Calculations with PBEsol, run in CP2K, provide the band gap and effective hole mass of the 15 crystals that contain oxygen listed below. Before the calculations, the structures were relaxed with r2SCAN.

```
crystal,structure,band gap (eV),hole mass (mₑ)
LaYTaNbO8,P2,3.487,2.09
Ba3AlPO7,P6_3mc,3.327,1.29
SiGeO4,I4_1md,2.964,1.27
LuScO3,R-3c,2.883,0.81
KLiNb2O6,R3m,2.531,1.57
BaSrTiSnO6,Pmmm,2.500,1.07
KYTi2O6,Amm2,2.043,1.28
TiSiGe2O8,Cmmm,1.603,1.54
TaVO5,P2_1/m,1.518,2.32
HfGe4SnO8,P2/m,1.420,1.26
KLaGeO4,P4/nmm,1.394,1.69
Sr2ScTaO6,P4/mmm,1.357,1.47
Ta2MoO8,Cmm2,1.199,2.27
Sr2Ca2As2O,I4/mmm,1.142,0.36
HfCd4SiO8,P2/m,1.042,2.57
```

Among the crystals in the table, LaYTaNbO8 has the largest band gap, at 3.487 eV, while HfCd4SiO8 has the smallest, at 1.042 eV. Within this set, the effective hole mass does not follow the band gap in any recognizable way. Measured band gaps are usually larger than those obtained with PBEsol. Whether each of these crystals can actually be made is not settled by such calculations, and some are known only on paper.